Below are 12 films with (11-20) faces. For each, electron affinity and band gap were calculated with r2SCAN+D3(BJ), using GPAW 26.7.0. These calculations start from structures relaxed with another method, PBEsol.

| crystal | crystal structure | film | electron affinity (eV) | band gap (eV) |
|---|---|---|---|---|
| GeSiC2(11-20) | R3m | 9.5 Å, H-capped | 2.5 | 2.500 |
| AlCuTe2(11-20) | P3m1 | 4.2 Å | 3.3 | 1.972 |
| Ga3As2P(11-20) | P3m1 | 3.9 Å | 3.6 | 1.970 |
| ZnHgSeS(11-20) | P3m1 | 8.0 Å | 4.2 | 1.684 |
| In2AsP(11-20) | P3m1 | 8.4 Å | 3.8 | 1.663 |
| NaBiSe2(11-20) | R3m | 9.8 Å | 3.7 | 1.660 |
| AlP(11-20) | wurtzite | 5.8 Å | 4.4 | 1.594 |
| Si2Sn(11-20) | P3m1 | 8.2 Å, H-capped | 3.4 | 1.412 |
| AlGa2As3(11-20) | P3m1 | 8.0 Å | 4.1 | 1.333 |
| Al3AsP2(11-20) | P3m1 | 9.8 Å | 4.6 | 1.193 |
| BeSiP2(11-20) | R3m | 7.2 Å | 5.0 | 0.692 |
| GaInAsN(11-20) | P3m1 | 7.2 Å | 4.4 | 0.354 |

The band gap is largest for GeSiC2(11-20) (2.500 eV) and smallest for GaInAsN(11-20) (0.354 eV). A larger band gap mostly goes with a smaller electron affinity. ZnHgSeS(11-20) and Si2Sn(11-20) break the trend. The band gap is larger for ZnHgSeS(11-20) (1.684 eV) than for Si2Sn(11-20) (1.412 eV). The electron affinity is larger for ZnHgSeS(11-20) (4.2 eV) than for Si2Sn(11-20) (3.4 eV). A further exception follows. AlP(11-20) has a larger band gap than AlGa2As3(11-20) (1.594 eV against 1.333 eV). Its electron affinity is larger (4.4 eV against 4.1 eV).